### Results for crystals of space group R3m: density and mean nearest-neighbour distance

Below are 15 crystals of space group R3m. Their density and mean nearest-neighbour distance come from calculations with PET-MAD-S 1.6, run in UPET 0.3.1. One column needs no calculation at all. The mean atomic mass comes straight from the chemical formula.

```json
[
  {"crystal": "CdHg3Te3Se", "density (g/cm³)": 7.192, "mean atomic mass (u)": 147, "mean nearest-neighbour distance (Å)": 2.7541},
  {"crystal": "Al3Ga2Sb5", "density (g/cm³)": 4.700, "mean atomic mass (u)": 83, "mean nearest-neighbour distance (Å)": 2.6656},
  {"crystal": "HfTaCN", "density (g/cm³)": 13.887, "mean atomic mass (u)": 96, "mean nearest-neighbour distance (Å)": 2.2305},
  {"crystal": "CoCuSeO", "density (g/cm³)": 6.478, "mean atomic mass (u)": 54, "mean nearest-neighbour distance (Å)": 1.9889},
  {"crystal": "HfSeS", "density (g/cm³)": 6.552, "mean atomic mass (u)": 97, "mean nearest-neighbour distance (Å)": 2.5879},
  {"crystal": "GaCuAsBr", "density (g/cm³)": 5.144, "mean atomic mass (u)": 72, "mean nearest-neighbour distance (Å)": 2.3958},
  {"crystal": "TiSi2N4", "density (g/cm³)": 4.129, "mean atomic mass (u)": 23, "mean nearest-neighbour distance (Å)": 1.8548},
  {"crystal": "NaMoSO", "density (g/cm³)": 5.144, "mean atomic mass (u)": 42, "mean nearest-neighbour distance (Å)": 2.2747},
  {"crystal": "Al4SbAs2P", "density (g/cm³)": 3.574, "mean atomic mass (u)": 51, "mean nearest-neighbour distance (Å)": 2.4566},
  {"crystal": "HfSnPb2O6", "density (g/cm³)": 9.528, "mean atomic mass (u)": 81, "mean nearest-neighbour distance (Å)": 2.1208},
  {"crystal": "GaIn3As4", "density (g/cm³)": 5.479, "mean atomic mass (u)": 89, "mean nearest-neighbour distance (Å)": 2.5690},
  {"crystal": "MgZn4Se2S3", "density (g/cm³)": 4.180, "mean atomic mass (u)": 54, "mean nearest-neighbour distance (Å)": 2.3815},
  {"crystal": "CaSnO2", "density (g/cm³)": 4.705, "mean atomic mass (u)": 48, "mean nearest-neighbour distance (Å)": 2.1770},
  {"crystal": "In2Ag", "density (g/cm³)": 8.228, "mean atomic mass (u)": 113, "mean nearest-neighbour distance (Å)": 2.9213},
  {"crystal": "GeSb2P2I2", "density (g/cm³)": 5.450, "mean atomic mass (u)": 90, "mean nearest-neighbour distance (Å)": 2.8058}
]
```

On the whole, a larger mean nearest-neighbour distance goes with a higher mean atomic mass in this table. A few crystals may not follow this. The tendency does not hold everywhere. Take Al4SbAs2P and HfTaCN. The mean nearest-neighbour distance of Al4SbAs2P is 2.4566 Å and that of HfTaCN is 2.2305 Å, so Al4SbAs2P has the larger mean nearest-neighbour distance. Even so, the mean atomic mass of Al4SbAs2P is lower than that of HfTaCN, 51 u compared with 96 u.